Crystals with the rutile structure: calculated density, formation energy and volume per atom

The table below lists the density, formation energy and volume per atom of 7 crystals with the rutile structure, all calculated with PBE+D3(BJ) in VASP.

| crystal | density (g/cm³) | formation energy (eV/atom) | volume per atom (Å³) |
|---|---|---|---|
| GeO2 | 5.9 | -1.72 | 9.73 |
| MgF2 | 3.1 | -3.59 | 11.03 |
| AgF2 | 5.4 | -1.09 | 14.93 |
| HgF2 | 7.6 | -1.39 | 17.29 |
| TaS2 | 6.9 | -0.99 | 19.78 |
| SnS2 | 4.3 | -0.35 | 23.35 |
| CrBr2 | 4.7 | -0.84 | 25.18 |

Of the crystals in the table, CrBr2 has the largest volume per atom, at 25.18 Å³, and GeO2 the smallest, at 9.73 Å³. Crystals with a higher formation energy mostly show a larger volume per atom too, even if a few do not follow this pattern. A counterexample is provided by GeO2 and MgF2. With a formation energy of -1.72 eV/atom, GeO2 lies above MgF2 at -3.59 eV/atom, but its volume per atom, at 9.73 Å³, is smaller than the 11.03 Å³ found for MgF2. For the 3 crystals that contain fluorine, the volume per atom averages 14.42 Å³. The other crystals in the table average 19.51 Å³.